## Table of densities of states near the Fermi level for crystals that contain indium

For 9 crystals that contain indium, I calculated the densities of states near the Fermi level with PW91 in GPAW, and the results are in the table below. Relaxation of the structures was done earlier, with PBE. Keep in mind that the mean atomic mass comes from the formula, not from the calculations.

```
crystal	structure	DOS within 0.2 eV of the Fermi level (states/eV per atom)	mean atomic mass (u)
In2Ag2Au3Sn2	Imm2	0.357	142
Hf3InN4	Pm-3m	0.276	88
In2SnTe2S2	I-4m2	0.264	95
Ca2InAuO4	P4/mmm	0.152	57
InAu2	P6_3/mmc	0.286	170
In2AsN	R3m	0.197	80
HfNbIn2Si2	P-3m1	0.397	93
KInIr	half-Heusler	0.805	115
Ba2InBi	Amm2	0.632	150
```

- Of all the crystals here, KInIr has the highest density of states near the Fermi level (0.805 states/eV per atom) and Ca2InAuO4 the lowest (0.152 states/eV per atom).
- Where the mean atomic mass is higher, the density of states near the Fermi level tends to be higher too.
- InAu2 and KInIr go the other way. The mean atomic mass is 170 u for InAu2 and 115 u for KInIr, so higher for InAu2, but the density of states near the Fermi level of InAu2 is lower, 0.286 states/eV per atom against 0.805 states/eV per atom.